This table gives calculated values of the bulk modulus and longitudinal speed of sound for 10 crystals of space group Pmm2. All values come from PBE calculations run in VASP 6.6.1.

```
crystal,bulk modulus (GPa),longitudinal speed of sound (km/s)
ScCuSO,90,5.957
AlGaIn2As3P,59,4.675
CdHgTeS,42,3.079
AlInSbP,54,4.596
Zn2Be2TeSe3,61,4.670
Sr2Li2AsP,40,4.734
MgZn3Se4,54,4.322
MgCd2HgSe4,44,3.443
BaCaHf2O6,144,5.800
AlGaInAsP2,67,5.395
```

The bulk modulus ranges from 40 GPa for Sr2Li2AsP to 144 GPa for BaCaHf2O6. If you compare the longitudinal speed of sound and the bulk modulus column, you will see that a higher longitudinal speed of sound mostly goes with a higher bulk modulus. Sr2Li2AsP and MgZn3Se4 go against this tendency. The longitudinal speed of sound is 4.734 km/s for Sr2Li2AsP and 4.322 km/s for MgZn3Se4, so it is higher for Sr2Li2AsP, but the bulk modulus of Sr2Li2AsP is lower: 40 GPa compared with 54 GPa.